The table lists the lattice parameter a, minimum direct gap and effective electron mass of 7 crystals with the cubic perovskite structure, calculated with PBE+D3(BJ) in CP2K 2026.2.

```
crystal,a (Å),minimum direct gap (eV),electron mass (mₑ)
CsCaH3,4.5766,3.170,0.5
CsCaF3,4.5613,7.035,0.5
CsMgF3,4.2288,6.824,0.4
RbMgF3,4.0996,7.300,0.5
KMgF3,4.0189,7.459,0.5
NaMgF3,3.9247,6.470,0.6
LaAlO3,3.7910,3.485,0.4
```

The lattice parameter a ranges from 3.7910 Å for LaAlO3 to 4.5766 Å for CsCaH3. The lattice parameter a does not follow the minimum direct gap in any clear way here. Along the series NaMgF3 3.9247 Å, KMgF3 4.0189 Å, RbMgF3 4.0996 Å, CsMgF3 4.2288 Å, in which one element moves down its group, the lattice parameter a rises at every step.